### Computed band gap and effective electron mass for crystals that contain bismuth

For 7 crystals that contain bismuth, the band gap and effective electron mass were calculated with SCAN using VASP 6.6.1 and are given below. Before these calculations, all structures had been relaxed with PBEsol. Unlike the other columns, the mean atomic mass requires no calculation beyond the formula. Not all of these crystals are necessarily accessible in practice. The calculations do not address this, and some structures are purely hypothetical.

| crystal | structure | band gap (eV) | electron mass (mₑ) | mean atomic mass (u) |
|---|---|---|---|---|
| K2BiSbF12 | Cmmm | 3.800 | 2.181 | 39.8 |
| KTiBiO4 | P4/nmm | 2.626 | 0.910 | 51.4 |
| BiSbO4 | C2/c | 3.152 | 0.679 | 65.8 |
| KZr2BiO6 | P4/mmm | 2.350 | 0.463 | 52.7 |
| GaInBi2O6 | P-6m2 | 1.509 | 0.387 | 69.8 |
| KSn2BiO6 | P4/mmm | 2.273 | 0.384 | 58.1 |
| BiS2 | C2/m | 1.176 | 0.365 | 91.0 |

Crystals with a larger band gap mostly have a larger effective electron mass as well. BiSbO4 and KTiBiO4 run against this tendency. The band gap is 3.152 eV for BiSbO4 and 2.626 eV for KTiBiO4, but the effective electron mass of BiSbO4, 0.679 mₑ, is smaller than that of KTiBiO4, 0.910 mₑ. Of the crystals listed, K2BiSbF12 has the largest band gap (3.800 eV) and BiS2 the smallest (1.176 eV).